The following table brings together 11 point defects in crystals that contain bismuth, with distance to the site's neighbours, maximum gap near the Fermi level and maximum atomic spin moment for each, as calculated with HSE06 in the unnamed program.

```json
[
  {"crystal": "Bi2SiO5", "crystal structure": "Cmc2_1", "defect": "Ga-doped, cell of 32 atoms", "mean distance to neighbours (Å)": 1.834, "max. gap near the Fermi level (eV)": 2.8, "max. spin moment of an atom (μB)": 0.20},
  {"crystal": "SrAgBiSe3", "crystal structure": "P2_1/m", "defect": "Sn-doped, cell of 24 atoms", "mean distance to neighbours (Å)": 2.893, "max. gap near the Fermi level (eV)": 0.7, "max. spin moment of an atom (μB)": 0.20},
  {"crystal": "TaBiO4", "crystal structure": "P-1", "defect": "Zr-doped, cell of 24 atoms", "mean distance to neighbours (Å)": 2.101, "max. gap near the Fermi level (eV)": 2.9, "max. spin moment of an atom (μB)": 0.24},
  {"crystal": "Ti4Bi2O11", "crystal structure": "C2/m", "defect": "P-doped, cell of 34 atoms", "mean distance to neighbours (Å)": 2.198, "max. gap near the Fermi level (eV)": 1.2, "max. spin moment of an atom (μB)": 0.28},
  {"crystal": "Bi2S3O12", "crystal structure": "C2/c", "defect": "P-doped, cell of 34 atoms", "mean distance to neighbours (Å)": 2.111, "max. gap near the Fermi level (eV)": 2.7, "max. spin moment of an atom (μB)": 0.43},
  {"crystal": "BiVO4", "crystal structure": "I4_1/amd", "defect": "P-doped, cell of 36 atoms", "mean distance to neighbours (Å)": 2.242, "max. gap near the Fermi level (eV)": 1.9, "max. spin moment of an atom (μB)": 0.45},
  {"crystal": "TiBi2O5", "crystal structure": "Cmc2_1", "defect": "P-doped, cell of 32 atoms", "mean distance to neighbours (Å)": 2.379, "max. gap near the Fermi level (eV)": 1.5, "max. spin moment of an atom (μB)": 0.47},
  {"crystal": "MoBi6O12", "crystal structure": "R-3", "defect": "Ge-doped, cell of 57 atoms", "mean distance to neighbours (Å)": 2.447, "max. gap near the Fermi level (eV)": 1.9, "max. spin moment of an atom (μB)": 0.51},
  {"crystal": "Al4Bi2O9", "crystal structure": "Pbam", "defect": "Ti-doped, cell of 30 atoms", "mean distance to neighbours (Å)": 1.972, "max. gap near the Fermi level (eV)": 2.6, "max. spin moment of an atom (μB)": 0.68},
  {"crystal": "LiRuBi2O6", "crystal structure": "P2_1/c", "defect": "Sn-doped, cell of 40 atoms", "mean distance to neighbours (Å)": 2.347, "max. gap near the Fermi level (eV)": 1.3, "max. spin moment of an atom (μB)": 1.71},
  {"crystal": "BiFeO3", "crystal structure": "R3c", "defect": "Cr-doped, cell of 40 atoms", "mean distance to neighbours (Å)": 2.103, "max. gap near the Fermi level (eV)": 3.3, "max. spin moment of an atom (μB)": 4.07}
]
```

Comparing the maximum atomic spin moment with the maximum gap near the Fermi level reveals no obvious pattern among these crystals.